A comparison of band gap and volume per atom across crystals that contain magnesium

This table collects calculated band gap and volume per atom for 11 crystals that contain magnesium. The calculations were carried out in the unnamed code with r2SCAN. These results do not show whether all of the crystals can be made in practice, and some of them have only been proposed on paper.

\begin{tabular}{lrrr}
\hline
crystal & structure & band gap (eV) & volume per atom (Å³) \\
\hline
Mg3N2 & R-3c & 1.82 & 11.956 \\
MgZn3O4 & Pm & 1.80 & 11.806 \\
KMg7 & P-6m2 & 0.00 & 26.332 \\
Mg5Al3 & Amm2 & 0.00 & 19.707 \\
Mg6SbAs3 & R-3m & 0.20 & 24.634 \\
MgH2 & rutile & 4.39 & 10.044 \\
MgCo6Si4Ge2 & P3m1 & 0.00 & 11.983 \\
MgH2SeO5 & C2/c & 4.56 & 10.738 \\
MgTi4InC2 & P-6m2 & 0.00 & 15.246 \\
Mg3As2 & Pn-3m & 1.25 & 23.408 \\
Mg4SiSn3N8 & P3m1 & 0.24 & 13.113 \\
\hline
\end{tabular}

In most cases a larger band gap goes with a smaller volume per atom. One exception concerns Mg3As2 and MgCo6Si4Ge2. The band gap is larger for Mg3As2 (1.25 eV) than for MgCo6Si4Ge2 (0.00 eV), while the volume per atom of Mg3As2, at 23.408 Å³, is larger than that of MgCo6Si4Ge2, at 11.983 Å³. The volume per atom is largest for KMg7, at 26.332 Å³, and smallest for MgH2, at 10.044 Å³.